### Crystals of space group F222 that contain germanium compared by mean nearest-neighbour distance and Drude plasma energy

This table gives the mean nearest-neighbour distance and Drude plasma energy of 11 crystals of space group F222 that contain germanium. The figures were calculated, using PBEsol within VASP.

```json
[
  {"crystal": "TiTaSi2Ge2", "mean nearest-neighbour distance (Å)": 2.569, "Drude plasma energy (eV)": 4.232},
  {"crystal": "TiMoSi2Ge2", "mean nearest-neighbour distance (Å)": 2.539, "Drude plasma energy (eV)": 3.522},
  {"crystal": "MoSiGe", "mean nearest-neighbour distance (Å)": 2.585, "Drude plasma energy (eV)": 2.256},
  {"crystal": "WSiGe", "mean nearest-neighbour distance (Å)": 2.622, "Drude plasma energy (eV)": 3.478},
  {"crystal": "TaSiGe", "mean nearest-neighbour distance (Å)": 2.579, "Drude plasma energy (eV)": 4.115},
  {"crystal": "TiSiGe", "mean nearest-neighbour distance (Å)": 2.572, "Drude plasma energy (eV)": 4.981},
  {"crystal": "ZrTiSi2Ge2", "mean nearest-neighbour distance (Å)": 2.632, "Drude plasma energy (eV)": 5.119},
  {"crystal": "TiNbSi2Ge2", "mean nearest-neighbour distance (Å)": 2.572, "Drude plasma energy (eV)": 4.166},
  {"crystal": "TiWSi2Ge2", "mean nearest-neighbour distance (Å)": 2.539, "Drude plasma energy (eV)": 3.615},
  {"crystal": "HfTiSi2Ge2", "mean nearest-neighbour distance (Å)": 2.617, "Drude plasma energy (eV)": 5.266},
  {"crystal": "TiVSi2Ge2", "mean nearest-neighbour distance (Å)": 2.535, "Drude plasma energy (eV)": 3.764}
]
```

We find no clear pattern linking the Drude plasma energy to the mean nearest-neighbour distance in this set.